## Calculated Young's modulus, bulk modulus and minimum optical phonon frequency for crystals that contain germanium

The following 11 crystals that contain germanium were calculated with PET-OMAD-S in UPET 0.3.1, and the table reports their Young's modulus, bulk modulus and minimum optical phonon frequency. Of the quantities listed, the mean atomic mass is the one determined by the formula and not by the calculations.

```
crystal     structure  Young's modulus (GPa)  mean atomic mass (u)  bulk modulus (GPa)  min. optical phonon at Γ (cm⁻¹)
Si4GeSn            Cm                     97                    51                72.5                               73
Si5Ge5PbC          Cm                    109                    60                76.7                               57
La2AgPtGe2      P-6m2                     88                   121                78.6                               50
Si3Ge7C2           Cm                    131                    51                92.0                               58
SiGe3C2      P6_3/mmc                    146                    45                99.1                              −50
ScNbGe4          F222                    187                    71               113.5                               92
ZrTaGe2          Pmmm                    147                   104               141.9                              −36
PdPtGe2        Pmc2_1                    136                   112               145.6                               63
Si3GeC2          C222                    242                    30               146.0                              143
Pd2SiGe        Pmc2_1                    142                    78               146.6                               92
SiGe5N8           I-4                    262                    36               199.2                              150
```

Among the crystals listed, SiGe5N8 has the highest bulk modulus, at 199.2 GPa, while Si4GeSn has the lowest, at 72.5 GPa. There is a general tendency for the bulk modulus to increase along with the Young's modulus, with some departures from it. One departure concerns ScNbGe4 and Pd2SiGe. The Young's modulus is 187 GPa for ScNbGe4 and 142 GPa for Pd2SiGe, while the bulk modulus is 113.5 GPa and 146.6 GPa respectively, so the bulk modulus of ScNbGe4 is lower despite the higher Young's modulus.

Where the table shows a negative phonon frequency, the frequency is in fact imaginary, which signals that the structure is not stable in this form.